The table below gives the minimum optical phonon frequency, Young's modulus and lattice parameter b of 11 crystals of space group P2/m that contain tin, calculated with SevenNet-l3i5 in SevenNet.

| crystal | min. optical phonon at Γ (cm⁻¹) | Young's modulus (GPa) | b (Å) |
|---|---|---|---|
| CuAgAu2Sn4 | 30.5 | 44.53 | 4.3344 |
| Cu3AuSn4 | 28.8 | 50.89 | 4.2431 |
| ScGaSnO5 | 57.9 | 158.58 | 3.2108 |
| Ni2CuAgSn4 | 37.2 | 59.08 | 4.1299 |
| Si2GeSnO8 | 149.3 | 348.89 | 2.8776 |
| HfSiSn2O8 | 87.7 | 259.50 | 3.1221 |
| HfZn4SnO8 | 48.5 | 151.98 | 3.2937 |
| Mg4ZnSnO6 | -96.5 | 86.95 | 3.0962 |
| Ni3AuSn4 | 37.6 | 72.53 | 4.0459 |
| Mg4HfSnO8 | 71.9 | 178.99 | 3.1146 |
| Ni2CuPdSn4 | 31.7 | 56.25 | 4.0332 |

As a rule, the crystals with a higher Young's modulus have a smaller lattice parameter b, though the rule is not strict. A counterexample is ScGaSnO5, which has a higher Young's modulus than Mg4ZnSnO6 (158.58 GPa against 86.95 GPa) and still a lattice parameter b that is larger (3.2108 Å against 3.0962 Å). Read the negative entries in this phonon table as imaginary frequencies. Where one appears, the structure as given is not stable.